Calculated here with PET-OMAD-S in UPET: density and volume per atom of 8 crystals that contain caesium, one row per crystal. The mean atomic mass is not a calculated result but follows directly from the formula.

```
crystal             mean atomic mass (u)  density (g/cm³)  volume per atom (Å³)
CsBe2BO3F2 (R32)                      28              3.4                 13.53
CsAlO2 (Fd-3m)                        48              4.8                 16.73
Cs2TiCl6 (Fm-3m)                      58              3.3                 29.35
CsRbSnI6 (F-43m)                     122              4.8                 42.17
CsKLaAgCl6 (F-43m)                    63              3.3                 31.60
Cs2MgAsI (Ima2)                       98              3.9                 41.95
CsO (P6_3/mmc)                        74              5.1                 24.17
Cs2PdBr6 (Fm-3m)                      95              4.8                 32.77
```

Crystals with a higher mean atomic mass tend to have a larger volume per atom as well, though not in every case. An exception is CsO against Cs2TiCl6. Its mean atomic mass is higher (74 u against 58 u), yet its volume per atom is smaller (24.17 Å³ against 29.35 Å³).